# A table of work function and surface energy for films with (10-11) faces

The table below lists the work function and surface energy of 14 films with (10-11) faces, all calculated with PBE in VASP 6.6.1.

| crystal | crystal structure | film | work function (eV) | surface energy (J/m²) |
|---|---|---|---|---|
| GeSb2Se4(10-11) | R-3m | 10.6 Å | 4.9 | 0.1 |
| AgAu4(10-11) | R-3m | 5.0 Å | 5.1 | 0.8 |
| Bi(10-11) | R-3m | 15.1 Å | 4.2 | 0.3 |
| Al3Cu2(10-11) | R-3m | 7.3 Å | 4.2 | 1.0 |
| Sn4As3(10-11) | R-3m | 10.7 Å | 4.4 | 0.4 |
| AlAg(10-11) | R-3m | 10.2 Å | 4.0 | 0.8 |
| LaGa2(10-11) | P6/mmm | 5.7 Å | 2.6 | 0.8 |
| Sb(10-11) | R-3m | 10.8 Å | 4.5 | 0.3 |
| PdIr(10-11) | R-3m | 4.8 Å | 5.2 | 1.9 |
| Hf2P2S(10-11) | P-3m1 | 12.4 Å | 4.8 | −0.3 |
| FeCu4(10-11) | R-3m | 4.4 Å | 4.4 | 1.6 |
| Cu(10-11) | hcp | 3.9 Å | 4.7 | 1.4 |
| SrAl2Si2(10-11) | P-3m1 | 9.8 Å | 4.2 | 0.9 |
| Mg3Cd(10-11) | P6_3/mmc | 14.9 Å | 3.8 | 0.7 |

Knowing the work function of a crystal in this table does not tell us much about its surface energy.